This table gives calculated mean nearest-neighbour distance, density of states near the Fermi level and density for 12 crystals of space group C2/m. The calculations used r2SCAN and were run in VASP. The mean atomic mass comes straight from the formula, not from the calculations.

```json
[
  {"crystal": "W2MoSi4Ge2", "mean nearest-neighbour distance (Å)": 2.5951, "DOS within 0.2 eV of the Fermi level (states/eV per atom)": 0.09, "mean atomic mass (u)": 80.1, "density (g/cm³)": 9.53},
  {"crystal": "Ta3AlC4", "mean nearest-neighbour distance (Å)": 2.1835, "DOS within 0.2 eV of the Fermi level (states/eV per atom)": 0.23, "mean atomic mass (u)": 77.2, "density (g/cm³)": 11.89},
  {"crystal": "ZrHf2WC4", "mean nearest-neighbour distance (Å)": 2.2504, "DOS within 0.2 eV of the Fermi level (states/eV per atom)": 0.28, "mean atomic mass (u)": 85.0, "density (g/cm³)": 11.84},
  {"crystal": "Zr2Hf3N5", "mean nearest-neighbour distance (Å)": 2.2443, "DOS within 0.2 eV of the Fermi level (states/eV per atom)": 0.31, "mean atomic mass (u)": 78.8, "density (g/cm³)": 11.16},
  {"crystal": "Zr2HfCrN4", "mean nearest-neighbour distance (Å)": 2.1861, "DOS within 0.2 eV of the Fermi level (states/eV per atom)": 0.33, "mean atomic mass (u)": 58.6, "density (g/cm³)": 8.68},
  {"crystal": "Cu3Pt", "mean nearest-neighbour distance (Å)": 2.5574, "DOS within 0.2 eV of the Fermi level (states/eV per atom)": 0.34, "mean atomic mass (u)": 96.4, "density (g/cm³)": 12.69},
  {"crystal": "Hf2Ti2VN5", "mean nearest-neighbour distance (Å)": 2.0850, "DOS within 0.2 eV of the Fermi level (states/eV per atom)": 0.34, "mean atomic mass (u)": 57.4, "density (g/cm³)": 9.24},
  {"crystal": "VWGe4", "mean nearest-neighbour distance (Å)": 2.6534, "DOS within 0.2 eV of the Fermi level (states/eV per atom)": 0.36, "mean atomic mass (u)": 87.6, "density (g/cm³)": 9.85},
  {"crystal": "Nb2W5", "mean nearest-neighbour distance (Å)": 2.7515, "DOS within 0.2 eV of the Fermi level (states/eV per atom)": 0.41, "mean atomic mass (u)": 157.9, "density (g/cm³)": 16.05},
  {"crystal": "Ti2Ta2Nb2C3", "mean nearest-neighbour distance (Å)": 2.1458, "DOS within 0.2 eV of the Fermi level (states/eV per atom)": 0.45, "mean atomic mass (u)": 75.5, "density (g/cm³)": 9.15},
  {"crystal": "NbMo7", "mean nearest-neighbour distance (Å)": 2.7354, "DOS within 0.2 eV of the Fermi level (states/eV per atom)": 0.52, "mean atomic mass (u)": 95.6, "density (g/cm³)": 9.93},
  {"crystal": "TaPt5", "mean nearest-neighbour distance (Å)": 2.7441, "DOS within 0.2 eV of the Fermi level (states/eV per atom)": 0.63, "mean atomic mass (u)": 192.7, "density (g/cm³)": 20.56}
]
```

Of all entries, TaPt5 has the highest density (20.56 g/cm³) and Zr2HfCrN4 the lowest density (8.68 g/cm³). As a rule, a higher mean atomic mass comes with a higher density here, with some exceptions. Compare VWGe4 and Ta3AlC4. The mean atomic mass is 87.6 u for VWGe4 and 77.2 u for Ta3AlC4, so VWGe4 has the higher mean atomic mass. Still, its density of 9.85 g/cm³ is lower than the 11.89 g/cm³ of Ta3AlC4. The volume per atom explains it. For VWGe4 it is 14.8 Å³, for Ta3AlC4 only 10.8 Å³, so VWGe4 ends up less dense despite its heavier atoms.